## Table of density of states near the Fermi level, maximum atomic spin moment and work function for films with (110) faces that contain platinum

For 9 films with (110) faces that contain platinum, we calculated the density of states near the Fermi level, maximum atomic spin moment and work function with r2SCAN in the unnamed code, and the results are collected below. The geometries used here come from an earlier relaxation with PBEsol.

| crystal | crystal structure | film | DOS within 0.2 eV of the Fermi level (states/eV per atom) | max. spin moment of an atom (μB) | work function (eV) |
|---|---|---|---|---|---|
| MnFeCo2Ni2Pt2(110) | – | 8 Å, Fe at the surface | 0.724 | 3.6 | 5.0 |
| MnCo2Ni2CuPt2(110) | – | 8 Å, Cu at the surface | 0.723 | 3.6 | 4.9 |
| CoCuPt2(110) | Pmmm | 6.5 Å | 0.645 | 2.3 | 5.1 |
| MnCoNiPt(110) | – | 8 Å, Mn at the surface | 0.660 | 3.9 | 4.8 |
| MnCo2Ni2Pt2W(110) | – | 8 Å, W at the surface | 0.716 | 3.3 | 5.1 |
| Ni5Pd3Pt2(110) | – | 9 Å, Pt at the surface | 1.135 | 1.1 | 5.3 |
| FeCo2Pt(110) | Pmmm | 6.3 Å | 0.930 | 3.1 | 5.1 |
| Ni6PdPt(110) | – | 8 Å, Pt at the surface | 1.015 | 0.9 | 5.0 |
| MnFeNiPt(110) | P4mm | 7.6 Å | 0.608 | 4.2 | 4.6 |

A higher density of states near the Fermi level tends to go with a smaller maximum atomic spin moment, although not in every case. One exception is MnFeCo2Ni2Pt2(110) against CoCuPt2(110): MnFeCo2Ni2Pt2(110) has the higher density of states near the Fermi level (0.724 states/eV per atom against 0.645 states/eV per atom), yet its maximum atomic spin moment is larger, at 3.6 μB compared with 2.3 μB.

The density of states near the Fermi level is highest for Ni5Pd3Pt2(110) and lowest for MnFeNiPt(110), at 1.135 states/eV per atom and 0.608 states/eV per atom respectively. Averaged over the 5 entries that contain manganese, the density of states near the Fermi level comes to 0.686 states/eV per atom, against 0.931 states/eV per atom for the remaining crystals.